### Calculated work function and mean nearest-neighbour distance of films that contain palladium

The table gives calculated values for 7 films that contain palladium. It shows the work function and mean nearest-neighbour distance. We used r2SCAN+rVV10 in the unnamed plane-wave code for all of them.

```
crystal	crystal structure	film	work function (eV)	mean nearest-neighbour distance (Å)
NiPdSi2(100)	Pmn2_1	5.1 Å	4.6	2.276
Ni2PdIrSi4(010)	–	12 Å, Pd at the surface	4.3	2.324
NiPdSiGe(001)	P2_1/m	6.0 Å	4.6	2.339
GaNiPdAs(010)	Pmn2_1	5.6 Å	5.1	2.402
Cu4Pd(010)	I4/m	7.3 Å	4.7	2.506
PdRu3(111)	Cu3Au type	8.7 Å	5.1	2.589
AuPdSn8(010)	C222	11.5 Å	4.2	2.771
```

The mean nearest-neighbour distance is largest for AuPdSn8(010), at 2.771 Å. It is smallest for NiPdSi2(100), at 2.276 Å. For these crystals, the work function does not follow the mean nearest-neighbour distance in any clear way.